## Table of outward shift of the neighbours and maximum shift of a host atom for point defects in crystals that contain nickel

The calculations covered 12 point defects in crystals that contain nickel. They were done in MACE 0.3.16 with MACE-MPA-0. The table records the outward shift of the neighbours and maximum shift of a host atom for each.

```
crystal      crystal structure                                                      defect  mean outward shift of neighbours (Å)  max. shift of a host atom (Å)
ScNiSb            half-Heusler                                Sb vacancy, cell of 47 atoms                                   0.1                          0.117
NiAgO2                    R-3m                         Ag-on-Ni antisite, cell of 28 atoms                                   0.1                          0.091
TaNiSi            half-Heusler                         Ni-on-Ta antisite, cell of 24 atoms                                   0.1                          0.083
Ti2NiPtSi2              Pmc2_1                         Ti-on-Pt antisite, cell of 24 atoms                                   0.0                          0.065
Ni2Pt2Si3Ge                 Pm  Si vacancy (next to 2 Ni, 4 Pt and 2 Si), cell of 31 atoms                                   0.0                          0.140
NiCu7                    Fm-3m                                Ni vacancy, cell of 31 atoms                                   0.0                          0.012
CoNi3Si8                  Cmmm  Si vacancy (next to 2 Co, 2 Ni and 6 Si), cell of 23 atoms                                   0.0                          0.088
CoNiPt2                   Cmmm                                Ni vacancy, cell of 31 atoms                                   0.0                          0.038
Ni3Pb2S2                  R-3m                                 S vacancy, cell of 27 atoms                                   0.0                          0.226
ZrHf2Ni4Sb4              I-42m                         Sb-on-Hf antisite, cell of 33 atoms                                   0.0                          0.066
Ni3N                    P6_322                                 N vacancy, cell of 23 atoms                                  -0.1                          0.085
NiPtSi2                     Pm                  Pt vacancy (site 3 of 3), cell of 23 atoms                                  -0.1                          0.137
```

The maximum shift of a host atom was largest for the S vacancy in Ni3Pb2S2 (0.226 Å) and smallest for the Ni vacancy in NiCu7 (0.012 Å). Knowing the outward shift of the neighbours did not help to predict the maximum shift of a host atom here. The two were not clearly related.